### Table of electron–phonon coupling constant, maximum zone-centre phonon frequency without LO shift and phonon-limited resistivity at 300 K for crystals of two elements

Listed are 6 crystals of two elements with their electron–phonon coupling constant, maximum zone-centre phonon frequency without LO shift and phonon-limited resistivity at 300 K, as calculated by PBEsol in ABINIT 10.8.3.

| crystal | structure | electron–phonon coupling λ | max. phonon at Γ, no LO shift (cm⁻¹) | resistivity from phonons at 300 K (μΩ cm) |
|---|---|---|---|---|
| NbC | rock salt | 0.8 | 543 | 18.8 |
| ScAl3 | Cu3Au type | 0.2 | 339 | 6.3 |
| ZrH2 | I4/mmm | 0.2 | 1303 | 12.6 |
| HfC | rock salt | 0.2 | 452 | 13.7 |
| YSb | rock salt | 0.1 | 169 | 18.3 |
| YAs | rock salt | 0.1 | 189 | 20.5 |

A general tendency is seen: as the electron–phonon coupling constant becomes larger, the maximum zone-centre phonon frequency without LO shift mostly becomes higher too. One departure from this is found for NbC compared with ZrH2. The electron–phonon coupling constant is larger for NbC (0.8 against 0.2), but the maximum zone-centre phonon frequency without LO shift is lower (543 cm⁻¹ against 1303 cm⁻¹). Of the crystals listed, ZrH2 has the highest maximum zone-centre phonon frequency without LO shift, at 1303 cm⁻¹, and YSb the lowest, at 169 cm⁻¹.